### Table of surface energy and band gap for films with (10-10) faces

Listed are 10 films with (10-10) faces with their surface energy and band gap, each calculated with r2SCAN+D3(BJ) in the unnamed code.

<table>
<tr><th>crystal</th><th>crystal structure</th><th>film</th><th>surface energy (J/m²)</th><th>band gap (eV)</th></tr>
<tr><td>ScInN2(10-10)</td><td>R-3m</td><td>5.6 Å</td><td>3.04</td><td>0.000</td></tr>
<tr><td>Sc2VN3(10-10)</td><td>P-3m1</td><td>5.3 Å</td><td>2.91</td><td>0.000</td></tr>
<tr><td>WMoN2(10-10)</td><td>P-3m1</td><td>7.3 Å</td><td>2.68</td><td>0.000</td></tr>
<tr><td>HfAl2(10-10)</td><td>P6_3/mmc</td><td>9.1 Å</td><td>2.12</td><td>0.000</td></tr>
<tr><td>AlCuO2(10-10)</td><td>P6_3/mmc</td><td>4.9 Å</td><td>1.33</td><td>1.746</td></tr>
<tr><td>Zn2Al7(10-10)</td><td>P-31m</td><td>16.9 Å</td><td>1.22</td><td>0.000</td></tr>
<tr><td>Mg2SnS3(10-10)</td><td>P-3m1</td><td>13.1 Å</td><td>0.87</td><td>1.264</td></tr>
<tr><td>In6SbAs2P3(10-10)</td><td>P31m</td><td>13.0 Å</td><td>0.65</td><td>1.209</td></tr>
<tr><td>Li2SnF6(10-10)</td><td>P-31m</td><td>17.5 Å</td><td>0.49</td><td>6.398</td></tr>
<tr><td>H4NF(10-10)</td><td>P6_3mc</td><td>11.3 Å</td><td>0.23</td><td>6.403</td></tr>
</table>

The surface energy and the band gap tend to move in opposite directions across the table. The tendency does not hold for AlCuO2(10-10) and In6SbAs2P3(10-10): the surface energy of AlCuO2(10-10) is higher (1.33 J/m² against 0.65 J/m²), but its band gap, 1.746 eV, is larger than that of In6SbAs2P3(10-10), 1.209 eV. Among the crystals, 4 contain nitrogen. Their mean surface energy is 2.22 J/m², that of the others 1.11 J/m². The surface energy ranges from 0.23 J/m² for H4NF(10-10) to 3.04 J/m² for ScInN2(10-10).